## Calculated values of volume per atom, density of states near the Fermi level and density across crystals that contain indium

The table lists the volume per atom, density of states near the Fermi level and density of 13 crystals that contain indium. We calculate all values with PBE in CP2K 2026.2.

| crystal | structure | volume per atom (Å³) | DOS within 0.2 eV of the Fermi level (states/eV per atom) | density (g/cm³) |
|---|---|---|---|---|
| In2SbP | P4/mmm | 25.7 | 0.616 | 6.2 |
| In2Bi | cubic Laves | 29.9 | 0.614 | 8.1 |
| InAuSeS | R3m | 21.5 | 0.509 | 8.1 |
| InHg | WC type | 27.4 | 0.423 | 9.6 |
| InAs | Pmmn | 23.6 | 0.359 | 6.7 |
| LiInS | P4/mmm | 22.7 | 0.343 | 3.8 |
| LiInAg2 | Heusler | 18.4 | 0.284 | 7.6 |
| InBC | P6_3/mmc | 12.7 | 0.270 | 6.0 |
| AlIn3SbN3 | Pmm2 | 18.8 | 0.138 | 5.9 |
| GaInSbAs | R3m | 30.3 | 0.122 | 5.2 |
| Ga2In2Sb3As | R3m | 32.0 | 0.081 | 5.3 |
| InH2F | P4/mmm | 15.8 | 0.071 | 3.6 |
| Ga2InSbP2 | Imm2 | 25.6 | 0.020 | 4.7 |

The density and the density of states near the Fermi level follow a common trend: where the density is higher, the density of states near the Fermi level is usually higher too. Compared with In2SbP, InHg has a higher density (9.6 g/cm³ against 6.2 g/cm³), yet a lower density of states near the Fermi level (0.423 states/eV per atom against 0.616 states/eV per atom), contrary to the trend. We find a further counterexample in AlIn3SbN3 and LiInS. With 5.9 g/cm³, AlIn3SbN3 has the higher density, while LiInS reaches 3.8 g/cm³. The density of states near the Fermi level of AlIn3SbN3, however, is lower, at 0.138 states/eV per atom compared with 0.343 states/eV per atom for LiInS. The 3 crystals that contain gallium have a mean density of states near the Fermi level of 0.074 states/eV per atom, and the remaining ones a mean density of states near the Fermi level of 0.363 states/eV per atom. In2SbP has the highest density of states near the Fermi level in the table (0.616 states/eV per atom), and Ga2InSbP2 has the lowest density of states near the Fermi level (0.020 states/eV per atom). As is usual for PBE, the calculated volumes are slightly too large and the densities correspondingly slightly too low.